**Electron affinity, ionisation energy and band gap computed for films that contain lithium**

Listed below are the electron affinity, ionisation energy and band gap of 17 films that contain lithium, as calculated using PBE and the VASP 6.6.1 code. All structures used here were relaxed beforehand with PBEsol.

```
crystal	crystal structure	film	electron affinity (eV)	ionisation energy (eV)	band gap (eV)
Li3Al3H2F10(110)	–	9 Å, H at the surface	1.88	7.6	5.71
NaLiCl2(110)	P4/mmm	10.7 Å	1.36	6.7	5.38
Na3Li2Cl5(001)	–	14 Å, Li at the surface	2.16	7.2	5.00
Li3Al3Br2F10(110)	–	9 Å, Br at the surface	2.71	7.3	4.63
Li3Al2GaO6(010)	C2/m	12.8 Å	2.51	6.0	3.46
LiNbO3(11-20)	R3c	7.7 Å	4.29	7.1	2.86
LiGaO2(11-20)	R-3m	8.7 Å	3.31	5.9	2.63
Li2ScInO4(100)	I-4m2	4.2 Å	2.83	5.3	2.47
Li3AuS2(010)	Ibam	11.2 Å	1.99	4.2	2.16
Li4PCl(11-20)	R-3m	6.3 Å	2.75	4.0	1.24
Li2NbBiO6(11-20)	R-3	5.2 Å	5.47	6.7	1.23
LiBeAs(100)	P4/nmm	11.2 Å	2.93	4.1	1.19
Na3LiS4(11-20)	P-6m2	10.8 Å	3.03	4.2	1.17
LiAg2Br3(010)	Cmmm	8.4 Å	3.97	4.9	0.97
NaLiS2(010)	C2/m	6.9 Å	3.57	4.5	0.94
LiAuTe4(010)	P2/c	4.4 Å	4.07	5.0	0.90
LiAsSe2(010)	Cc	13.5 Å	4.53	5.2	0.64
```

The electron affinity tends to be smaller where the band gap is larger, although the trend is not strict. Not all crystals follow this pattern. The band gap is larger for LiNbO3(11-20) (2.86 eV) than for LiBeAs(100) (1.19 eV), whereas the electron affinity of LiNbO3(11-20) (4.29 eV) is larger than that of LiBeAs(100) (2.93 eV). For the 3 crystals that contain chlorine, the mean electron affinity amounts to 2.09 eV. The remaining crystals average 3.36 eV. Among the crystals considered, Li2NbBiO6(11-20) has the largest electron affinity (5.47 eV) and NaLiCl2(110) the smallest (1.36 eV). The band gap of Li4PCl(11-20) (1.24 eV) is close to that of Li2NbBiO6(11-20) (1.23 eV), whereas the electron affinity is clearly different, 2.75 eV against 5.47 eV.